This table lists the band gap, density, volume per atom and effective electron mass of 6 crystals that contain oxygen, calculated with LDA+U in GPAW.

| crystal | structure | band gap (eV) | density (g/cm³) | volume per atom (Å³) | electron mass (mₑ) |
|---|---|---|---|---|---|
| CuScO2 | P6_3/mmc | 2.8 | 4.8 | 12.130 | 1.1 |
| AlGaCu2O4 | P-3m1 | 1.7 | 5.8 | 10.266 | 0.5 |
| GaCuO2 | P6_3/mmc | 1.3 | 6.4 | 10.788 | 0.4 |
| GaInCu2O4 | P-3m1 | 0.8 | 6.5 | 11.954 | 0.4 |
| ScGaCu2O4 | P-3m1 | 1.5 | 5.5 | 11.451 | 0.5 |
| ScGaCu2O4 | P-6m2 | 1.3 | 5.5 | 11.452 | 0.6 |

The largest band gap in the table belongs to CuScO2, at 2.8 eV, and the smallest band gap belongs to GaInCu2O4, at 0.8 eV. Crystals with a higher density tend to have a smaller band gap. Not every pair fits. The density of AlGaCu2O4 is higher than that of ScGaCu2O4 (P-6m2) (5.8 g/cm³ against 5.5 g/cm³), and still the band gap of AlGaCu2O4 is larger (1.7 eV against 1.3 eV). The mean band gap is 1.9 eV across the 3 crystals that contain scandium, compared with 1.3 eV across the others.